Table contents: volumes per atom of 8 crystals of three elements, from r2SCAN+D4 calculations performed with the unnamed code. Unlike the other columns, the mean atomic mass follows from the chemical formula rather than from calculation.

```
crystal	volume per atom (Å³)	mean atomic mass (u)
Al2BN3 (Cmc2_1)	8.7	17.80
Mg3ZnO4 (Cmmm)	9.3	25.29
SrCaO2 (P4/mmm)	15.5	39.92
AlIn3N4 (P-43m)	14.0	53.43
Ga2AsP (R3m)	21.2	61.34
In2PN (Pmn2_1)	19.9	68.66
Sb4Te3S3 (C2/m)	29.5	96.60
Al2In3Sb5 (I-4m2)	32.4	100.72
```

The volume per atom of Al2In3Sb5, 32.4 Å³, is the maximum of the set. The minimum, 8.7 Å³, belongs to Al2BN3. In most cases the mean atomic mass is higher where the volume per atom is larger. For SrCaO2 and AlIn3N4 the trend does not hold: SrCaO2 has the larger volume per atom (15.5 Å³, 14.0 Å³ for AlIn3N4), and its mean atomic mass of 39.92 u is lower than the 53.43 u of AlIn3N4. For the subset of 3 crystals that contain nitrogen, the mean volume per atom is 14.2 Å³. For the remaining crystals it is 21.6 Å³.